For 14 crystals that contain iron, we calculated formation energy and net spin moment per atom with r2SCAN in VASP 6.6.1. The results are in the table. The mean atomic mass is not a calculated result. It follows from the formula.

```
crystal              formation energy (eV/atom)  mean atomic mass (u)  net moment per atom (μB)
MnFe2NiPt2 (P4/mmm)                     −0.3155                 102.6                      1.95
TiFeCu2Se4 (I-42m)                      −0.5785                  68.3                      0.00
ZrFe6Ge4 (R-3m)                         −0.2263                  65.2                      1.48
Fe2Ni (CdI2 type)                        0.0238                  56.8                      2.11
AlFe2Co4Ge (P4/nmm)                     −0.3438                  55.9                      1.38
La2ScFeO6 (R-3)                         −3.3206                  47.5                      0.50
SrHfFe2O6 (R3)                          −2.6373                  47.4                      0.00
Sr2FeO3 (Immm)                          −2.5120                  46.5                      0.67
SrLaFe2O5 (P4/mmm)                      −2.5280                  46.5                      0.97
Fe3B (Pnma)                             −0.1588                  44.6                      1.79
K3NaFeCl6 (R-3m)                        −1.8547                  37.2                      0.36
Mg2FeCl6 (Fm-3m)                        −1.0325                  35.2                      0.47
GaFeO3 (R3c)                            −1.8252                  34.7                      1.00
Sc2FeRuO6 (C2/m)                        −2.0473                  34.3                      0.58
```

Where the formation energy is higher, the net spin moment per atom is usually larger too. TiFeCu2Se4 is an exception. Its formation energy is higher than that of SrLaFe2O5 (−0.5785 eV/atom against −2.5280 eV/atom), but its net spin moment per atom is smaller (0.00 μB against 0.97 μB). Mg2FeCl6 and Sr2FeO3 are also an exception. Mg2FeCl6 has the higher formation energy (−1.0325 eV/atom against −2.5120 eV/atom), but its net spin moment per atom is smaller: 0.47 μB against 0.67 μB. Not all of these crystals may be possible to make. Some are known only from calculations.